Properties of crystals of space group P3m1: elastic constant C33, Young's modulus and minimum optical phonon frequency

This table contains elastic constant C33, Young's modulus and minimum optical phonon frequency of 17 crystals of space group P3m1, computed at the PBEsol level with VASP.

| crystal | C33 (GPa) | Young's modulus (GPa) | min. optical phonon at Γ (cm⁻¹) |
|---|---|---|---|
| VWCN | 905.4 | 649.72 | 249 |
| NbSi3C4 | 485.4 | 267.19 | 88 |
| Al3NiIrRu | 394.7 | 233.11 | 155 |
| ZnSiCS | 330.9 | 211.91 | 119 |
| ZnGeN2 | 339.2 | 206.15 | 117 |
| B3BiSbAs | 248.4 | 198.70 | 70 |
| AlGaIn4N6 | 286.8 | 168.39 | 51 |
| MgBeO2 | 300.0 | 143.87 | 220 |
| YScN2 | 201.9 | 136.34 | 225 |
| GaIn2P3 | 141.1 | 93.65 | 47 |
| Ga6Sb3As2P | 125.4 | 90.02 | 29 |
| AlIn5Sb3As3 | 94.7 | 60.47 | 24 |
| MgZn2Cd3S6 | 116.3 | 56.27 | 28 |
| MgZn2BeTe4 | 99.6 | 54.46 | 32 |
| Cd3HgSe2S2 | 87.8 | 43.61 | 24 |
| CaPb2SbP | 46.2 | 39.84 | 39 |
| MgHg2Te2S | 70.0 | 35.41 | 18 |

The minimum optical phonon frequency is highest for VWCN and lowest for MgHg2Te2S, with values of 249 cm⁻¹ and 18 cm⁻¹ respectively. In general, the minimum optical phonon frequency is higher where the elastic constant C33 is higher. Not all crystals follow this pattern. For NbSi3C4, the elastic constant C33 is 485.4 GPa and thus higher than the 201.9 GPa of YScN2, while the minimum optical phonon frequency of NbSi3C4 (88 cm⁻¹) is lower than that of YScN2 (225 cm⁻¹). Against the tendency as well, a minimum optical phonon frequency of 24 cm⁻¹ is computed for AlIn5Sb3As3, which is lower than the 39 cm⁻¹ of CaPb2SbP, although the elastic constant C33 of AlIn5Sb3As3 (94.7 GPa) is higher than that of CaPb2SbP (46.2 GPa). Averaged over the 4 crystals that contain nitrogen, the minimum optical phonon frequency is 160 cm⁻¹. The remaining crystals average 69 cm⁻¹.